The following table contains the density and mean nearest-neighbour distance of 15 crystals of four elements. These values were obtained by calculation with PBE, run in VASP. The mean atomic mass was determined from the chemical formula and not from the calculations.

| crystal | density (g/cm³) | mean nearest-neighbour distance (Å) | mean atomic mass (u) |
|---|---|---|---|
| Fe2Ni8PdPt (P2/m) | 10.3 | 2.5031 | 74 |
| CoCuAgSn (F-43m) | 9.3 | 2.7220 | 87 |
| FeCu2PdN (P4/mmm) | 8.6 | 2.0938 | 61 |
| Al4Co2NiPt (Amm2) | 7.9 | 2.5070 | 60 |
| NaRu2BiO6 (Cmm2) | 7.1 | 2.0411 | 53 |
| VBiN2F2 (Cmmm) | 6.3 | 2.0014 | 54 |
| NbTl3Se2S2 (Fmm2) | 6.2 | 2.6463 | 116 |
| GeSn4Te4S (R3m) | 5.9 | 2.9825 | 109 |
| Sr2CaWO6 (Fm-3m) | 5.7 | 2.1673 | 50 |
| GaInBSb3 (Cm) | 5.6 | 2.5191 | 93 |
| Ga2In3Sb4N (R3m) | 5.5 | 2.5563 | 98 |
| Li4InCuSn2 (R-3m) | 5.2 | 2.7545 | 55 |
| Ba2TaSbS6 (R-3) | 4.9 | 2.6184 | 77 |
| Zn4TeSeS2 (Cm) | 4.8 | 2.4148 | 67 |
| Al2In2AsP3 (Amm2) | 3.9 | 2.4559 | 56 |

No crystal in the table exceeded GeSn4Te4S in mean nearest-neighbour distance (2.9825 Å), and none fell below VBiN2F2 (2.0014 Å). The mean atomic mass and the mean nearest-neighbour distance generally rose together: a higher mean atomic mass mostly went with a larger mean nearest-neighbour distance. One exception was Fe2Ni8PdPt, whose mean atomic mass of 74 u was higher than the 55 u of Li4InCuSn2, while its mean nearest-neighbour distance, 2.5031 Å, was smaller than that of Li4InCuSn2, 2.7545 Å. The mean nearest-neighbour distance of VBiN2F2 was 2.0014 Å and that of Li4InCuSn2 was 2.7545 Å, a clear difference, while their mean atomic mass was nearly equal at 54 u and 55 u.